This table records the gap between filled and empty levels and maximum shift of a host atom obtained for 11 point defects in crystals that contain bromine. All values were calculated with PBE+D3(BJ) in the unnamed code.

```
crystal     crystal structure                                            defect  gap between filled and empty levels (eV)  max. shift of a host atom (Å)
LiBiBr2Cl2               Cmmm               Br-on-Cl antisite, cell of 24 atoms                                       2.3                          0.156
Bi2I5Br                    Cm  Br-on-I antisite (site 1 of 3), cell of 24 atoms                                       2.2                          0.084
Te6Br2O11                Cmcm                  O interstitial, cell of 39 atoms                                       1.0                          0.156
ZrHfBr8                    P2                 Br interstitial, cell of 31 atoms                                       0.5                          0.809
VBrCl                      Cm                      Br vacancy, cell of 35 atoms                                       0.4                          0.152
HfBrN                    Pmmn                      Br vacancy, cell of 23 atoms                                       0.1                          0.107
Ta2Br5Cl3                  Cm                 Li interstitial, cell of 31 atoms                                       0.0                          0.061
Nb2Br5Cl3                  Cm        Cl vacancy (site 2 of 3), cell of 29 atoms                                       0.0                          0.346
BiSb2I2Br              Pmn2_1               Bi-on-Br antisite, cell of 36 atoms                                       0.0                          0.608
CdBr2                    R-3m                      Cd vacancy, cell of 35 atoms                                       0.0                          0.064
BeBr2                    Ibam                  F interstitial, cell of 31 atoms                                       0.0                          0.940
```

Averaged over the 3 crystals that contain bismuth, the gap between filled and empty levels was 1.5 eV. For the remaining crystals the mean was 0.2 eV. In these results, maximum shift of a host atom and gap between filled and empty levels did not appear to be related in any clear way.